Computed density of states near the Fermi level, maximum shift of a host atom and outward shift of the neighbours for germanium vacancies

For 7 germanium vacancies, we calculated density of states near the Fermi level, maximum shift of a host atom and outward shift of the neighbours with PBE in the unnamed code. The results are in the table.

| crystal | crystal structure | defect | DOS within 0.4 eV of the Fermi level (states/eV per atom) | max. shift of a host atom (Å) | mean outward shift of neighbours (Å) |
|---|---|---|---|---|---|
| Fe3Ge | Cu3Au type | Ge vacancy, cell of 31 atoms | 0.72 | 0.1 | -0.1 |
| La4InGe4Sn | P4/m | Ge vacancy, cell of 29 atoms | 0.52 | 0.1 | 0.0 |
| Pt4SiGe | Cmmm | Ge vacancy, cell of 23 atoms | 0.35 | 0.1 | -0.1 |
| GePb3C2 | P3m1 | Ge vacancy, cell of 23 atoms | 0.28 | 0.7 | -0.3 |
| Si5Ge3SnC3 | Cm | Ge vacancy (site 2 of 3), cell of 23 atoms | 0.22 | 1.9 | -0.5 |
| SiGe2Sn | Pm | Ge vacancy (site 1 of 6), cell of 23 atoms | 0.20 | 2.4 | -0.5 |
| Si4Ge3Sn | P3m1 | Ge vacancy (site 2 of 3), cell of 31 atoms | 0.15 | 0.2 | -0.1 |

Crystals with a larger maximum shift of a host atom mostly have a lower density of states near the Fermi level. Not all crystals follow this. The Ge vacancy in Si5Ge3SnC3 has a larger maximum shift of a host atom than the Ge vacancy in Si4Ge3Sn, 1.9 Å against 0.2 Å. Its density of states near the Fermi level, 0.22 states/eV per atom, is still higher than the 0.15 states/eV per atom of the Ge vacancy in Si4Ge3Sn.

In density of states near the Fermi level, the Ge vacancy in Si4Ge3Sn sits at the bottom with 0.15 states/eV per atom. The Ge vacancy in Fe3Ge sits at the top with 0.72 states/eV per atom. The mean density of states near the Fermi level is 0.23 states/eV per atom for the 4 crystals that contain silicon and 0.51 states/eV per atom for the rest.